**Mean nearest-neighbour distance and formation energy of crystals that contain nitrogen**

The table below holds the mean nearest-neighbour distance and formation energy for 9 crystals that contain nitrogen. All values are computed with MACE-MPA-0 in MACE 0.3.16.

| crystal | structure | mean nearest-neighbour distance (Å) | formation energy (eV/atom) |
|---|---|---|---|
| PaN | NiAs type | 2.497 | -1.24 |
| YSc3In3N7 | I4mm | 2.278 | -0.92 |
| Zr3HfNb2N6 | P3m1 | 2.255 | -1.51 |
| Zr2Nb3Si2N3 | Cm | 2.236 | -0.89 |
| AlIn3N4 | C2/m | 2.198 | -0.03 |
| Cu3RhN | Pm-3m | 2.092 | 0.31 |
| AlIn2N3 | Cmc2_1 | 2.041 | -0.43 |
| ZnNi3N | Pm-3m | 2.040 | -0.17 |
| YScBN3 | Imm2 | 1.932 | -0.88 |

Of all the crystals here, Cu3RhN has the highest formation energy (0.31 eV/atom) and Zr3HfNb2N6 the lowest formation energy (-1.51 eV/atom). Crystals with a higher formation energy mostly have a smaller mean nearest-neighbour distance. Compare AlIn3N4 with YScBN3. With -0.03 eV/atom against -0.88 eV/atom, AlIn3N4 has a higher formation energy, yet its mean nearest-neighbour distance of 2.198 Å is larger than the 1.932 Å of YScBN3.